This table covers 9 point defects in crystals that contain gallium. The density of states near the Fermi level and maximum shift of a host atom shown for each were calculated with PBEsol, with the unnamed code as the code.

| crystal | crystal structure | defect | DOS within 0.4 eV of the Fermi level (states/eV per atom) | max. shift of a host atom (Å) |
|---|---|---|---|---|
| AlGa3AsN3 | P3m1 | Al-on-Ga antisite (site 1 of 6), cell of 48 atoms | 0.134 | 0.06 |
| Ga2In2Te5S | Cm | Te vacancy (next to 2 In), cell of 29 atoms | 0.134 | 0.64 |
| Ba7Ga4As9 | Pmmn | Ba interstitial, cell of 41 atoms | 0.153 | 0.91 |
| GaIn2Sb3 | P3m1 | In-on-Sb antisite (next to 4 In), cell of 24 atoms | 0.201 | 0.07 |
| AlGa | Pm | Ga vacancy (next to 5 Al and 7 Ga), cell of 31 atoms | 0.371 | 0.15 |
| GaPt5P | P4/mmm | Ga vacancy, cell of 27 atoms | 0.423 | 0.03 |
| YGa3Pt | I-4m2 | Pt-on-Ga antisite (5-fold site), cell of 25 atoms | 0.433 | 0.27 |
| SrGa2NiPt | P4/nmm | Ni vacancy, cell of 29 atoms | 0.503 | 0.13 |
| ThGaRh | P-62m | Th-on-Rh antisite (next to 6 Ga and 3 Th), cell of 27 atoms | 0.644 | 0.30 |

The maximum shift of a host atom does not follow the density of states near the Fermi level in any obvious way here. Of all the crystals listed, the Ba interstitial in Ba7Ga4As9 has the largest maximum shift of a host atom at 0.91 Å, while the Ga vacancy in GaPt5P has the smallest at 0.03 Å.